The following table holds net spin moments per atom of 15 crystals that contain cobalt, as computed with rSCAN in GPAW. The structures come from an earlier relaxation with PBE, a different method from the one used here. Unlike the other columns, the mean atomic mass is read off the formula rather than computed.

```
crystal            net moment per atom (μB)  mean atomic mass (u)
CoPt (P4/mmm)                         1.221                   127
HfCo (CsCl type)                      0.489                   119
Cs3CoBr5 (I4/mcm)                     0.333                    95
CoRh (Fd-3m)                          1.370                    81
CoRh (CsCl type)                      1.644                    81
Co3Ni2Ag (P-3m1)                      1.167                    67
CoCu2 (I4/mmm)                        0.589                    62
CoCu (WC type)                        0.900                    61
CoNiCu2 (P3m1)                        0.626                    61
FeCo2 (CdI2 type)                     2.126                    58
FeCo (CsCl type)                      2.413                    57
Co2SiGe (Pmn2_1)                      0.257                    55
TiCo (CsCl type)                      0.441                    53
Ga2CoO4 (spinel)                      0.000                    37
Fe2CoO4 (F-43m)                       1.395                    34
```

Among these crystals, FeCo shows the largest net spin moment per atom (2.413 μB), while Ga2CoO4 shows the smallest (0.000 μB). We find no clear link between the net spin moment per atom and the mean atomic mass for these crystals. The 3 crystals that contain iron have a mean net spin moment per atom of 1.978 μB. The others average 0.753 μB.